**Calculated defect formation energy, outward shift of the neighbours and maximum shift of a host atom for carbon vacancies in crystals that contain oxygen**

Each row of the table is one of 11 carbon vacancies in crystals that contain oxygen, and the columns give the defect formation energy, outward shift of the neighbours and maximum shift of a host atom. These numbers were not measured but calculated, with MACE-MPA-0 in MACE.

\begin{tabular}{lrrrrr}
\hline
crystal & crystal structure & defect & defect formation energy (eV) & mean outward shift of neighbours (Å) & max. shift of a host atom (Å) \\
\hline
CaMgC2O6 & R-3 & C vacancy, cell of 39 atoms & 9.516 & -0.24 & 0.451 \\
CaCO3 & R-3c & C vacancy, cell of 29 atoms & 6.996 & -0.47 & 1.125 \\
Y2CN2O2 & P6\_3/mmc & C vacancy, cell of 41 atoms & 3.018 & -0.64 & 0.636 \\
Zr4Al2CO & P-3m1 & C vacancy, cell of 31 atoms & 2.760 & 0.05 & 0.053 \\
Zr2CO & R-3m & C vacancy, cell of 27 atoms & 2.647 & 0.04 & 0.065 \\
Hf2CO & R-3m & C vacancy, cell of 27 atoms & 2.527 & 0.01 & 0.110 \\
ScAlCO & P6\_3mc & C vacancy, cell of 31 atoms & 2.178 & -0.05 & 0.065 \\
Nb2CO & R-3m & C vacancy, cell of 27 atoms & 1.073 & -0.09 & 0.134 \\
Si2CSO & Cc & C vacancy, cell of 29 atoms & 0.798 & -0.20 & 0.414 \\
HgSnCO & R3m & C vacancy, cell of 63 atoms & -1.286 & -0.08 & 0.271 \\
In2CO & R3m & C vacancy, cell of 27 atoms & -1.795 & 0.03 & 0.389 \\
\hline
\end{tabular}

The crystal with the largest outward shift of the neighbours is the C vacancy in Zr4Al2CO (0.05 Å), and the one with the smallest outward shift of the neighbours is the C vacancy in Y2CN2O2 (-0.64 Å). There is a tendency in the table: where the maximum shift of a host atom is larger, the outward shift of the neighbours is usually smaller. It is a tendency, not a strict law, so some crystals may not follow it. The C vacancy in In2CO does not follow this pattern. Its maximum shift of a host atom of 0.389 Å is larger than the 0.065 Å of the C vacancy in ScAlCO, yet its outward shift of the neighbours, 0.03 Å, is larger than that of the C vacancy in ScAlCO (-0.05 Å).

For these defects, which are all neutral, the energies are based on exchanging atoms with the pure elements.